The maximum gap near the Fermi level, defect formation energy, maximum shift of a host atom and outward shift of the neighbours of 8 silicon vacancies were computed at the PBE level with the unnamed plane-wave code. The table below collects the results.

```
crystal,crystal structure,defect,max. gap near the Fermi level (eV),defect formation energy (eV),max. shift of a host atom (Å),mean outward shift of neighbours (Å)
Y2Si2O7,C2/m,"Si vacancy, cell of 32 atoms",3.90,15.4,0.6,0.196
ZrHfSi2O8,I-4m2,"Si vacancy (site 1 of 2), cell of 35 atoms",3.76,14.8,0.1,0.076
Zr2HfTiSi4O16,C2,"Si vacancy (site 1 of 3), cell of 23 atoms",2.22,12.9,0.3,0.217
SnSiO4,Cmmm,"Si vacancy, cell of 23 atoms",2.00,12.7,0.4,0.224
Si3Ge3N8,Pm,"Si vacancy (site 2 of 3), cell of 27 atoms",2.18,11.0,0.2,0.098
Si2GeN4,I-42d,"Si vacancy, cell of 27 atoms",2.30,10.2,0.2,0.109
Si5GeN8,I-4,"Si vacancy (site 2 of 2), cell of 27 atoms",2.37,9.7,0.2,0.196
SiC,P6_3mc,"Si vacancy (site 1 of 2), cell of 31 atoms",0.76,6.3,0.3,0.227
```

At 0.227 Å, the Si vacancy in SiC showed the largest outward shift of the neighbours of the table. The Si vacancy in ZrHfSi2O8 showed the smallest outward shift of the neighbours, at 0.076 Å. As a tendency, the maximum shift of a host atom was larger for crystals with a larger outward shift of the neighbours. One exception was the Si vacancy in SiC: its outward shift of the neighbours was larger than that of the Si vacancy in Y2Si2O7 (0.227 Å against 0.196 Å), yet its maximum shift of a host atom was smaller (0.3 Å against 0.6 Å). The 3 crystals that contain germanium had a mean outward shift of the neighbours of 0.134 Å, the others one of 0.188 Å.